Data set of ionisation energy and minimum direct gap for films with (110) faces that contain sulfur

Here you will find calculated values of the ionisation energy and minimum direct gap for 11 films with (110) faces that contain sulfur. The calculations were done with HSE06@PBE in GPAW 26.7.0. All crystal structures in this set come from an earlier relaxation with PBE.

```
crystal        crystal structure                     film  ionisation energy (eV)  minimum direct gap (eV)
Ba3ZnP2S(110)             P4/mmm                    6.6 Å                     3.8                     1.50
Pb2SeS(110)                 P4mm                   12.3 Å                     4.8                     1.67
Na2S(110)           antifluorite                    9.3 Å                     5.3                     3.26
Cd3Se2S(110)                   –   13 Å, S at the surface                     6.3                     1.77
SnSeS(110)                  Imma                    8.1 Å                     6.4                     1.42
SnS2(110)                  Fd-3m                    7.9 Å                     6.6                     1.83
ZnS(110)             zinc blende                    5.8 Å                     6.9                     3.53
Si5Se2S8(110)                  –  10 Å, Se at the surface                     7.0                     3.20
LiGaS2(110)                I-42d                    4.0 Å                     7.1                     4.32
SiS2(110)                  I-42d                   10.0 Å                     7.5                     3.61
Si5S8O2(110)                   –   10 Å, O at the surface                     8.4                     4.41
```

The ionisation energy ranges from 3.8 eV for Ba3ZnP2S(110) to 8.4 eV for Si5S8O2(110). Crystals with a higher ionisation energy mostly have a larger minimum direct gap as well, though not in every case. SnSeS(110) and Pb2SeS(110) go against this tendency. The ionisation energy of SnSeS(110) (6.4 eV) is higher than that of Pb2SeS(110) (4.8 eV), yet its minimum direct gap (1.42 eV) is smaller than the minimum direct gap of Pb2SeS(110) (1.67 eV). The 3 crystals that contain silicon have a mean ionisation energy of 7.6 eV, and the others one of 5.9 eV.